Volume per atom, formation energy and density of crystals of three elements

The volume per atom, formation energy and density shown for these 8 crystals of three elements are calculated values, obtained with revPBE in SIESTA 5.4.2.

| crystal | structure | volume per atom (Å³) | formation energy (eV/atom) | density (g/cm³) |
|---|---|---|---|---|
| SiGeO4 | F-43m | 19.9 | −1.7684 | 2.294 |
| Mn4ZnO8 | C2/m | 11.6 | −1.6560 | 4.543 |
| Mn4CdO8 | C2/m | 12.7 | −1.6251 | 4.613 |
| BAsC2 | Pmm2 | 9.6 | 0.6326 | 4.736 |
| Al2RhRu | P4/mmm | 13.7 | −0.9064 | 7.808 |
| NiPdSi | P6_3/mmc | 13.0 | −0.4614 | 8.246 |
| InCu6Sn | P4/mmm | 15.1 | 0.0659 | 8.450 |
| Ta2NbN3 | P-6 | 11.7 | −1.2317 | 11.748 |

Set against each other, the volumes per atom and formation energies of these crystals scatter without a clear pattern. The largest volume per atom in the table belongs to SiGeO4, at 19.9 Å³, and the smallest volume per atom to BAsC2, at 9.6 Å³.